## Densities of states near the Fermi level for crystals that contain zirconium

Here are densities of states near the Fermi level for 12 crystals that contain zirconium. The calculations used LDA and were carried out in FLEUR. Before these calculations, all structures had been relaxed with PBEsol. The column of mean atomic mass comes from the chemical formula alone.

| crystal | mean atomic mass (u) | DOS within 0.2 eV of the Fermi level (states/eV per atom) |
|---|---|---|
| ZrCrCN (P4/mmm) | 42 | 0.657 |
| Zr3NbN4 (Pm-3m) | 53 | 0.397 |
| ZrNbSi2 (Pmmm) | 60 | 0.574 |
| ZrS (P4/nmm) | 62 | 0.667 |
| ZrNb2PdSi4 (Pm) | 62 | 0.452 |
| ZrHfMo2N4 (P4/mmm) | 65 | 0.637 |
| Zr2RuC (P6_3/mmc) | 74 | 0.679 |
| ZrZn2 (cubic Laves) | 74 | 1.230 |
| ZrGa3 (I4/mmm) | 75 | 0.283 |
| Zr2Pd (I4/mmm) | 96 | 0.678 |
| MgZrBi2 (R-3m) | 133 | 0.443 |
| ZrCdBi2 (R-3m) | 155 | 0.475 |

The density of states near the Fermi level ranges from 0.283 states/eV per atom for ZrGa3 to 1.230 states/eV per atom for ZrZn2. Knowing the mean atomic mass of a crystal here says little about its density of states near the Fermi level.